This section treats 11 crystals with the fluorite structure. The table gives their elastic constant C11, lattice parameter a and elastic constant C12, each computed with LDA in VASP 6.6.1.

\begin{tabular}{lrrr}
\hline
crystal & C11 (GPa) & a (Å) & C12 (GPa) \\
\hline
CoSi2 & 273.3 & 5.286 & 167 \\
VO2 & 639.9 & 4.656 & 143 \\
CeO2 & 374.7 & 5.363 & 122 \\
TiO2 & 664.7 & 4.742 & 102 \\
PtSn2 & 159.8 & 6.420 & 91 \\
PdSn2 & 137.9 & 6.395 & 83 \\
AuSb2 & 103.3 & 6.735 & 82 \\
YH2 & 137.7 & 5.115 & 69 \\
SnO2 & 538.8 & 5.048 & 69 \\
AgSn2 & 94.9 & 6.617 & 63 \\
HgSn2 & 69.1 & 6.902 & 54 \\
\hline
\end{tabular}

A larger lattice parameter a tends to go with a lower elastic constant C11 in this table. One exception concerns CeO2 and YH2: CeO2 has the larger lattice parameter a, 5.363 Å compared with 5.115 Å, but its elastic constant C11, 374.7 GPa, is higher than the 137.7 GPa of YH2. If we separate the 4 crystals that contain oxygen from the rest, their mean lattice parameter a is 4.952 Å, against 6.210 Å for the remainder. YH2 and SnO2 have nearly the same lattice parameter a, 5.115 Å and 5.048 Å, yet their elastic constant C11 differs clearly: 137.7 GPa against 538.8 GPa. The lattice parameter a spans a range from 4.656 Å for VO2 to 6.902 Å for HgSn2.